**Crystals of two elements and their volumes per atom**

The table that follows gathers 17 crystals of two elements together with their volumes per atom. The values are not measured but calculated, with HSEsol as implemented in VASP. Unlike the other columns, the mean atomic mass requires no calculation of the kind described here, since it is fixed by the formula.

| crystal | structure | mean atomic mass (u) | volume per atom (Å³) |
|---|---|---|---|
| PdTe | rock salt | 117 | 20.620 |
| NbAl3 | I4/mmm | 43 | 15.452 |
| PdTe | zinc blende | 117 | 25.744 |
| PdTe | NiAs type | 117 | 20.713 |
| Al3W | I4/mmm | 66 | 14.684 |
| CoSi2 | fluorite | 38 | 12.156 |
| Au3Sn | Fm-3m | 177 | 18.501 |
| NbPt | CsCl type | 144 | 16.385 |
| Cu3Sn | Fm-3m | 77 | 13.907 |
| HgTe | zinc blende | 164 | 34.056 |
| CdSe | rock salt | 96 | 22.186 |
| NbPt | Pmma | 144 | 15.683 |
| Al2Ru | Fddd | 52 | 13.405 |
| TaAl3 | I4/mmm | 65 | 15.386 |
| InN | zinc blende | 64 | 15.129 |
| TiAl3 | I4/mmm | 32 | 15.358 |
| Pd3Sn | Fm-3m | 109 | 15.598 |

No crystal in the table exceeds HgTe in volume per atom (34.056 Å³), and none falls below CoSi2 (12.156 Å³). Looking down the table, I see that the crystals with a larger volume per atom mostly show a higher mean atomic mass too. A counterexample: NbAl3 (volume per atom 15.452 Å³, mean atomic mass 43 u) and Cu3Sn (volume per atom 13.907 Å³, mean atomic mass 77 u). The volume per atom of NbAl3 is larger, yet its mean atomic mass is lower.